For 10 point defects in crystals that contain magnesium I have computed the defect formation energy and maximum shift of a host atom with MACE-MPA-0, using MACE 0.3.16. The results are collected in the table below.

| crystal | crystal structure | defect | defect formation energy (eV) | max. shift of a host atom (Å) |
|---|---|---|---|---|
| MgZn3O4 | P3m1 | Li interstitial, cell of 33 atoms | 0.08 | 0.1 |
| Mg2Sn | P-62m | Mg vacancy (next to 6 Mg and 6 Sn), cell of 35 atoms | 0.29 | 0.1 |
| MgZnSeS | P3m1 | Mg interstitial, cell of 49 atoms | 0.53 | 2.7 |
| MgAl2Cu | Cmcm | Al interstitial, cell of 33 atoms | 1.76 | 2.7 |
| Ca2Mg4AsN3 | Cm | As vacancy, cell of 49 atoms | 2.09 | 0.6 |
| MgZnO2 | P3m1 | Zn-on-Mg antisite, cell of 36 atoms | 2.39 | 0.0 |
| MgZn4O5 | Cm | Zn vacancy (site 4 of 4), cell of 29 atoms | 4.54 | 0.2 |
| MgAl2S4 | Pnma | Mg vacancy, cell of 27 atoms | 4.80 | 0.2 |
| MgGa2O4 | Imma | O vacancy (next to 3 Ga and 1 Mg), cell of 27 atoms | 5.43 | 0.3 |
| MgZnSiO4 | Imma | Si vacancy, cell of 27 atoms | 13.08 | 0.4 |

The mean maximum shift of a host atom is 0.2 Å for the 5 crystals that contain oxygen and 1.3 Å for all the others. I have looked for a pattern linking maximum shift of a host atom and defect formation energy in these data and found none that is clear.

The defect energies here assume that any atom added or removed is exchanged with its pure element. The defects themselves are neutral.